Crystals of space group R3m that contain phosphorus compared by band gap, formation energy, lattice parameter a and density

For 9 crystals of space group R3m that contain phosphorus, band gap, formation energy, lattice parameter a and density were computed using optB88-vdW in SIESTA, and the results are collected below. Not all of these crystals are known to be makeable. The calculations do not tell, and some exist only on paper.

| crystal | band gap (eV) | formation energy (eV/atom) | a (Å) | density (g/cm³) |
|---|---|---|---|---|
| In5As3P2 | 0.00 | -0.2169 | 4.324 | 5.002 |
| In7Sb3P4 | 0.00 | -0.1179 | 4.441 | 4.941 |
| Ga2In2As3P | 0.00 | -0.2773 | 4.205 | 4.923 |
| B7Sb3P4 | 0.30 | 0.0461 | 3.482 | 4.477 |
| GaBAsP | 0.89 | -0.1369 | 3.681 | 4.352 |
| AlIn4P5 | 0.70 | -0.3073 | 4.173 | 4.137 |
| ScNbPS2 | 0.00 | -1.4748 | 3.561 | 3.944 |
| Al7Sb3P4 | 0.44 | -0.4635 | 4.133 | 3.208 |
| Al5As3P2 | 1.55 | -0.6752 | 4.006 | 3.079 |

Between ScNbPS2 (-1.4748 eV/atom) and B7Sb3P4 (0.0461 eV/atom) lies the whole spread of formation energy in this table. In general, formation energy and density go up together here, with a few departures. Compare B7Sb3P4 with In5As3P2. The formation energy of B7Sb3P4 is 0.0461 eV/atom, that of In5As3P2 -0.2169 eV/atom, and yet the density of B7Sb3P4 (4.477 g/cm³) is lower than that of In5As3P2 (5.002 g/cm³). A further exception: GaBAsP has the higher formation energy (-0.1369 eV/atom against -0.2773 eV/atom for Ga2In2As3P), but its density (4.352 g/cm³) is lower than the 4.923 g/cm³ of Ga2In2As3P.